### Comparison of crystals of space group P6_3/mmc that contain sulfur by calculated elastic constant C13 and elastic constant C44

The table collects the calculated elastic constant C13 and elastic constant C44 of 10 crystals of space group P6_3/mmc that contain sulfur, obtained with PBEsol as implemented in the unnamed plane-wave code.

```
crystal,C13 (GPa),C44 (GPa)
NaLiS2,5.86,2.24
TlBiS2,33.77,25.00
Hf2SN2,106.25,84.95
ScInS2,30.50,30.17
BaTaS3,23.77,2.44
BaNbS3,25.14,3.58
InTlS2,36.01,25.11
GaInS3,47.66,37.12
ScTlS2,35.35,30.48
AlAuS2,55.61,12.52
```

In most cases, the elastic constant C13 is higher where the elastic constant C44 is higher. One deviation is seen for ScInS2 compared with AlAuS2: the elastic constant C44 is higher for ScInS2 (30.17 GPa) than for AlAuS2 (12.52 GPa), whereas the elastic constant C13 of ScInS2 (30.50 GPa) is lower than that of AlAuS2 (55.61 GPa). The highest elastic constant C13 in the table is found for Hf2SN2 (106.25 GPa), and the lowest elastic constant C13 for NaLiS2 (5.86 GPa).